**Calculated ionisation energy, band gap and electron affinity of films with (111) faces**

The following table contains the ionisation energy, band gap and electron affinity of 8 films with (111) faces. All values are calculated, using r2SCAN in GPAW. The geometries were not relaxed in these calculations but taken from an earlier relaxation with PBE.

```
crystal     crystal structure                    film  ionisation energy (eV)  band gap (eV)  electron affinity (eV)
CsRbS(111)                  –  9 Å, Cs at the surface                     2.5            2.0                   0.561
RbKS(111)                   –   9 Å, K at the surface                     3.4            2.3                   1.101
Rb2S(111)                   –  9 Å, Rb at the surface                     3.0            2.2                   0.818
SrH2(111)            fluorite                  10.2 Å                     4.4            2.0                   2.353
Ge(111)               diamond        13.3 Å, H-capped                     4.6            0.5                   4.102
C(111)                diamond        18.6 Å, H-capped                     3.5            3.0                   0.483
RbNaS(111)                  –  9 Å, Na at the surface                     4.3            2.1                   2.198
Li2O(111)        antifluorite                  10.7 Å                     4.1            3.4                   0.712
```

- Crystals with a higher ionisation energy tend to have a larger electron affinity as well.
- Comparing C(111) with Rb2S(111) gives a counterexample. The ionisation energy is higher for C(111) (3.5 eV against 3.0 eV), while the electron affinity is smaller (0.483 eV against 0.818 eV).
- The same departure is seen for Li2O(111) relative to RbKS(111). Although Li2O(111) has the higher ionisation energy (4.1 eV against 3.4 eV for RbKS(111)), its electron affinity, 0.712 eV, is smaller than that of RbKS(111), which is 1.101 eV.